This table covers 8 crystals that contain phosphorus. It shows elastic constant C13, maximum zone-centre phonon frequency without LO shift and Debye temperature. These were computed with PET-MAD-S 1.6, using UPET 0.3.1.

| crystal | structure | C13 (GPa) | max. phonon at Γ, no LO shift (cm⁻¹) | elastic Debye temperature (K) |
|---|---|---|---|---|
| Al2InPN2 | P3m1 | 78 | 730.3 | 512.8 |
| MgAgP | P4/nmm | 65 | 333.4 | 335.9 |
| CuGePF | P4/mmm | 59 | 437.4 | 391.8 |
| LuCuPF | R3m | 52 | 343.8 | 351.4 |
| Ca3Ag3SbP2 | P-6 | 37 | 241.0 | 311.0 |
| In3AsP2 | I4/mmm | 34 | 246.5 | 307.2 |
| Ga8Sb3As2P3 | P3m1 | 27 | 360.9 | 314.4 |
| Mg2PCl | P3m1 | 26 | 352.0 | 371.1 |

There is a tendency here. A higher Debye temperature mostly means a higher maximum zone-centre phonon frequency without LO shift. The tendency does not hold for LuCuPF and Ga8Sb3As2P3. The Debye temperature is 351.4 K for LuCuPF and 314.4 K for Ga8Sb3As2P3. The maximum zone-centre phonon frequency without LO shift is 343.8 cm⁻¹ for LuCuPF and 360.9 cm⁻¹ for Ga8Sb3As2P3, so lower for LuCuPF. The highest Debye temperature in the table belongs to Al2InPN2. The lowest belongs to In3AsP2.